**Lanthanum-doped crystals: maximum gap near the Fermi level, distance to the site's neighbours and change in volume per atom**

For this part of the report we calculated the maximum gap near the Fermi level, distance to the site's neighbours and change in volume per atom of 11 lanthanum-doped crystals using PBEsol in GPAW, and the results are collected in the table.

```
crystal     crystal structure                      defect  max. gap near the Fermi level (eV)  mean distance to neighbours (Å)  change in volume (%)
Ba2CaWS6                 I4/m  La-doped, cell of 30 atoms                               0.392                            3.143                 −1.89
Ba3Sc2S6               I4/mmm  La-doped, cell of 33 atoms                               1.049                            3.393                 −1.54
SrB4S7                 Pmn2_1  La-doped, cell of 48 atoms                               2.128                            3.188                 −1.14
SrGaGeH                  P3m1  La-doped, cell of 36 atoms                               0.313                            2.396                 −1.07
SrH2                     Pnma  La-doped, cell of 24 atoms                               2.550                            2.459                 −0.71
Ba3CdF8                    Pm  La-doped, cell of 24 atoms                               4.071                            2.505                 −0.09
Sr2Ca2SiGe             Pmn2_1  La-doped, cell of 24 atoms                               0.340                            3.034                  0.42
CaH2                     Pnma  La-doped, cell of 24 atoms                               2.282                            2.416                  2.84
TiPtGe           half-Heusler  La-doped, cell of 24 atoms                               0.715                            2.755                  4.65
MgZn2O3                 I-4m2  La-doped, cell of 30 atoms                               1.363                            2.268                  4.93
HfO2                   P2_1/c  La-doped, cell of 24 atoms                               3.986                            2.369                  4.97
```

In general, the distance to the site's neighbours goes down as the change in volume per atom goes up, although not in every case. This does not hold for La-doped TiPtGe and La-doped SrGaGeH, though: the change in volume per atom of La-doped TiPtGe is larger (4.65 % compared with −1.07 %), yet its distance to the site's neighbours is larger than that of La-doped SrGaGeH (2.755 Å compared with 2.396 Å).

The same thing happens with La-doped Sr2Ca2SiGe and La-doped SrH2. Even though La-doped Sr2Ca2SiGe has the larger change in volume per atom, at 0.42 % versus −0.71 %, its distance to the site's neighbours is larger: 3.034 Å for La-doped Sr2Ca2SiGe and 2.459 Å for La-doped SrH2. For the 3 crystals in the table that contain sulfur, the mean change in volume per atom comes to −1.52 %. For all the others it is 1.99 %. The change in volume per atom ranges from −1.89 % for La-doped Ba2CaWS6 up to 4.97 % for La-doped HfO2.